For 7 crystals that contain sulfur, the transverse speed of sound, elastic constant C12 and elastic constant C33 were calculated with r2SCAN+rVV10 in the unnamed plane-wave code. The results follow.

| crystal | transverse speed of sound (km/s) | C12 (GPa) | C33 (GPa) |
|---|---|---|---|
| In2S3 (R-3c) | 2.39 | 77.14 | 123.0 |
| ZnHgSeS (P3m1) | 1.73 | 51.30 | 119.5 |
| Sn3TeSeS (P3m1) | 1.73 | 25.00 | 39.0 |
| Al2S3 (R-3c) | 4.56 | 73.42 | 200.6 |
| CdSn2Se2S (P3m1) | 2.03 | 44.78 | 77.8 |
| Pb3TeSeS (P3m1) | 1.92 | 27.52 | 74.1 |
| GeSn2Se2S (P3m1) | 2.01 | 24.84 | 36.4 |

No crystal in the table exceeds the elastic constant C12 of In2S3, which is 77.14 GPa. None falls below that of GeSn2Se2S, which is 24.84 GPa. A higher elastic constant C12 generally goes with a higher elastic constant C33. The trend does not hold for In2S3 against Al2S3. Although In2S3 has a higher elastic constant C12, 77.14 GPa compared with 73.42 GPa, its elastic constant C33 of 123.0 GPa is lower than the 200.6 GPa of Al2S3.